What follows is a table of change in volume per atom and distance to the site's neighbours for 12 point defects in crystals that contain scandium, all of it calculated with LDA in the unnamed code.

| crystal | crystal structure | defect | change in volume (%) | mean distance to neighbours (Å) |
|---|---|---|---|---|
| Sc4C3 | R-3m | 8.33% N | -0.838 | 2.3576 |
| MgSc4Al2Cd | R-3m | Ag-doped, cell of 32 atoms | -0.438 | 2.8911 |
| Sc4Co7Ge6 | Im-3m | 8.33% Si | -0.399 | 2.3328 |
| Sc3InN4 | Cmmm | O-doped, cell of 32 atoms | -0.264 | 2.2834 |
| Sc2InN3 | P-3m1 | Hg-doped, +3% biaxial strain in the (0001) plane, cell of 24 atoms | 0.114 | 2.3980 |
| ScInCdO4 | R3m | Zr-doped, cell of 28 atoms | 0.166 | 2.1611 |
| Sc3In2N5 | R-3m | Cd-doped, cell of 30 atoms | 0.309 | 2.3604 |
| YSc2In2N5 | Imm2 | C-doped, cell of 30 atoms | 0.671 | 2.2826 |
| Y2ScAlN4 | R-3m | C-doped, cell of 32 atoms | 0.777 | 2.2918 |
| ScTaO4 | Pc | 6.25% F | 0.909 | 2.1259 |
| YScAl2O6 | R3 | Hg-doped, cell of 40 atoms | 1.590 | 2.2624 |
| ScAlGaInO6 | R3 | Cd-doped, cell of 40 atoms | 3.010 | 2.1788 |

If I sort the table by change in volume per atom, Cd-doped ScAlGaInO6 comes out on top at 3.010 % and Sc4C3 with 8.33% N at the bottom at -0.838 %. The change in volume per atom and the distance to the site's neighbours largely move against each other: the larger the one, the smaller the other, as a rule. The rule does not hold for Cd-doped Sc3In2N5 compared with O-doped Sc3InN4. Its change in volume per atom is larger (0.309 % versus -0.264 %), but its distance to the site's neighbours is larger (2.3604 Å versus 2.2834 Å). A second exception involves C-doped Y2ScAlN4 and Zr-doped ScInCdO4: C-doped Y2ScAlN4 has the larger change in volume per atom (0.777 % against 0.166 %), yet its distance to the site's neighbours of 2.2918 Å is larger than the 2.1611 Å of Zr-doped ScInCdO4. If I separate the 4 crystals that contain oxygen from the others, their mean change in volume per atom comes to 1.419 %, compared with -0.008 %.